### Mean nearest-neighbour distance and density of crystals that contain titanium

Below, the table shows the mean nearest-neighbour distance and density of 17 crystals that contain titanium, as we calculate them with SevenNet-0 in SevenNet. The mean atomic mass does not come from the calculations. It follows directly from the chemical formula.

```
crystal               mean atomic mass (u)  mean nearest-neighbour distance (Å)  density (g/cm³)
Li8TiO6 (R-3)                         13.3                                 1.95             2.58
ZrTi2GeO8 (P-1)                       32.3                                 1.95             4.83
ZrTiO4 (Cmmm)                         33.8                                 2.01             4.68
Y2TiAlO6 (P4/mmm)                     34.9                                 2.03             5.22
ZrTi2Ge3O9 (P4/mmm)                   36.6                                 2.08             4.80
Ti2FeS4 (C2/m)                        40.0                                 2.35             4.22
TiCd2GeO6 (R3)                        44.1                                 1.97             6.07
Sr3HfTi2O9 (P4/mmm)                   45.4                                 2.14             5.82
HfTiO4 (P4/mmm)                       48.4                                 2.13             7.93
Sr2HfTiO6 (Fm-3m)                     49.8                                 2.16             6.27
Lu2Ti2O7 (Fd-3m)                      50.7                                 2.02             7.32
TiCo2MoSi2 (Pmc2_1)                   53.0                                 2.38             6.83
Hf3TiO8 (P-4m2)                       59.3                                 2.03             8.97
Ba2HfTiO6 (Amm2)                      59.7                                 2.15             6.93
ZrTiPb2O6 (I4mm)                      64.9                                 2.05             7.58
TiNbAl5Cu2Rh5 (P4mm)                  65.5                                 2.59             7.78
TiIr3 (Cu3Au type)                   156.1                                 2.74            17.79
```

The mean nearest-neighbour distance and the mean atomic mass mostly rise together: a larger mean nearest-neighbour distance usually comes with a higher mean atomic mass. Ti2FeS4 does not follow this trend. Its mean nearest-neighbour distance is larger than that of Hf3TiO8 (2.35 Å against 2.03 Å), but its mean atomic mass is lower (40.0 u against 59.3 u).